For 6 crystals of space group Cmme, we report the lattice parameter c and volume per atom as obtained from calculations with rev-vdW-DF2, run in VASP 6.6.1. The mean atomic mass is included for reference and comes from the formula, not from the calculations.

```json
[
  {"crystal": "P", "mean atomic mass (u)": 31, "c (Å)": 4.0114, "volume per atom (Å³)": 18.331},
  {"crystal": "MgSn2O3", "mean atomic mass (u)": 52, "c (Å)": 4.8113, "volume per atom (Å³)": 18.075},
  {"crystal": "ZnSn2O3", "mean atomic mass (u)": 58, "c (Å)": 4.7885, "volume per atom (Å³)": 18.064},
  {"crystal": "CdSn2O3", "mean atomic mass (u)": 66, "c (Å)": 4.6204, "volume per atom (Å³)": 17.667},
  {"crystal": "FeSe", "mean atomic mass (u)": 67, "c (Å)": 5.5698, "volume per atom (Å³)": 18.342},
  {"crystal": "FeTe", "mean atomic mass (u)": 92, "c (Å)": 6.2780, "volume per atom (Å³)": 21.826}
]
```

Across the table, crystals with a larger volume per atom tend to have a larger lattice parameter c as well, although the trend is not strict. One departure from this trend is P: its volume per atom of 18.331 Å³ is larger than that of ZnSn2O3 (18.064 Å³), yet its lattice parameter c, 4.0114 Å, is smaller than the 4.7885 Å of ZnSn2O3. Of all entries, FeTe has the largest volume per atom, at 21.826 Å³, while CdSn2O3 has the smallest volume per atom, at 17.667 Å³.